## Calculated distance to the site's neighbours, substitution energy, change in volume per atom and density of states near the Fermi level of titanium-doped crystals

The table below listed the distance to the site's neighbours, substitution energy, change in volume per atom and density of states near the Fermi level of 8 titanium-doped crystals, all calculated with PBE in VASP.

\begin{tabular}{lrrrrrr}
\hline
crystal & crystal structure & defect & mean distance to neighbours (Å) & substitution energy (eV) & change in volume (\%) & DOS within 0.4 eV of the Fermi level (states/eV per atom) \\
\hline
ZrWC & P3m1 & Ti-doped, cell of 27 atoms & 2.18 & -0.161 & -1.35 & 0.546 \\
ZrMo2 & cubic Laves & Ti-doped, cell of 24 atoms & 3.16 & 0.485 & -0.94 & 0.651 \\
TaNbCN & R3m & Ti-doped, cell of 28 atoms & 2.21 & -1.146 & -0.81 & 0.321 \\
MgCu4Sn & F-43m & Ti-doped, cell of 24 atoms & 2.95 & 0.479 & -0.72 & 0.312 \\
Ta5NbC6 & P2/m & Ti-doped, cell of 24 atoms & 2.22 & -0.811 & -0.70 & 0.323 \\
TaWSi4 & C2/m & Ti-doped, cell of 36 atoms & 2.66 & -0.120 & -0.29 & 0.261 \\
Mn2Ni3Pd3 & P-4m2 & Ti-doped, cell of 32 atoms & 2.69 & -1.557 & 0.05 & 0.865 \\
Al5CuWMo & P4/mmm & Ti-doped, cell of 32 atoms & 2.81 & 0.035 & 0.73 & 0.266 \\
\hline
\end{tabular}

The substitution energy was highest for Ti-doped ZrMo2 and lowest for Ti-doped Mn2Ni3Pd3, with values of 0.485 eV and −1.557 eV. As a rule, though not without exceptions, the crystals with the higher substitution energy were also those with the larger distance to the site's neighbours. One exception was Ti-doped ZrWC. Its substitution energy of −0.161 eV was higher than the −1.557 eV of Ti-doped Mn2Ni3Pd3, but its distance to the site's neighbours of 2.18 Å was smaller than the 2.69 Å of Ti-doped Mn2Ni3Pd3. We treated the defects as neutral and referred their energies to the pure elements as the source and sink of atoms.